Each row holds one of 11 films with (0001) faces. The columns give work function and density of states near the Fermi level. The values come from calculations with r2SCAN+rVV10 in VASP 6.6.1. Before these calculations, all structures were relaxed with r2SCAN.

| crystal | crystal structure | film | work function (eV) | DOS within 0.2 eV of the Fermi level (states/eV per atom) |
|---|---|---|---|---|
| Sc3Al(0001) | P6_3/mmc | 9.9 Å | 3.828 | 1.4 |
| Ti3Pb(0001) | P6_3/mmc | 9.5 Å | 4.324 | 1.4 |
| Ni3S2(0001) | R32 | 4.7 Å | 5.419 | 1.2 |
| WMo2(0001) | CdI2 type | 5.4 Å | 4.070 | 1.0 |
| Ti3N2(0001) | R-3c | 9.5 Å | 4.604 | 0.7 |
| NbSi2(0001) | P6_222 | 10.9 Å | 4.133 | 0.7 |
| Zr3N2(0001) | R-3c | 10.4 Å | 4.581 | 0.7 |
| LuAl3(0001) | P6_3/mmc | 9.2 Å | 4.095 | 0.6 |
| BaPb3(0001) | R-3m | 22.9 Å | 3.083 | 0.4 |
| Cu2Sn3(0001) | P6_3/mmc | 18.8 Å | 4.442 | 0.3 |
| AgAu2(0001) | CdI2 type | 21.1 Å | 5.067 | 0.3 |

In this table the work function and the density of states near the Fermi level show no clear relation.